# The volume per atom and transverse speed of sound of crystals that contain magnesium, as calculated

All values in the table come from MACE-MPA-0+D3(BJ) calculations in MACE, and they cover the volume per atom and transverse speed of sound of 20 crystals that contain magnesium.

```
crystal              volume per atom (Å³)  transverse speed of sound (km/s)
MgSiO3 (C2/m)                       9.216                             4.285
Mg3SeO6 (R-3)                      10.363                             4.400
MgSc4ZnO8 (F-43m)                  11.995                             4.286
MgZnSiGeO6 (Cc)                    11.209                             3.228
LaMg2TaO6 (C2/m)                   13.550                             2.828
Mg2SnSe3 (Immm)                    22.530                             2.456
Mg2Zn3Cd3O8 (Pm)                   13.615                             2.306
CaMg2Bi2 (P-3m1)                   29.236                             1.991
Mg3Zn2Se5 (I4/mmm)                 19.345                             2.959
Mg2Cd6Te3Se4S (Cm)                 30.122                             1.591
Mg2SiGeO6 (C2/m)                    8.711                             4.494
MgTiO3 (C2/m)                      10.585                             4.317
Mg4GeSnO8 (P2/m)                   10.579                             4.392
Mg3Zn2CdS6 (P3m1)                  21.863                             2.447
MgCdGe2P4 (I-4)                    21.944                             2.454
Mg4Zn3O7 (R3m)                      9.605                             4.245
MgZn4O5 (C2/m)                      9.839                             3.547
CaMg2Sb2 (P-3m1)                   27.541                             2.600
SrMgTi2O6 (Fm-3m)                  11.608                             4.759
Mg2Zn2SiSnO8 (Imm2)                10.762                             3.559
```

Of all the crystals here, Mg2Cd6Te3Se4S has the largest volume per atom (30.122 Å³) and Mg2SiGeO6 the smallest (8.711 Å³). Broadly speaking, a crystal with a larger volume per atom has a lower transverse speed of sound, but the pattern is not strict. Compare SrMgTi2O6 with Mg4Zn3O7. The volume per atom of SrMgTi2O6 is larger (11.608 Å³ against 9.605 Å³), and still its transverse speed of sound of 4.759 km/s is higher than that of Mg4Zn3O7, which is 4.245 km/s. On average, the volume per atom is 10.895 Å³ for the 13 crystals that contain oxygen and 24.654 Å³ for the others.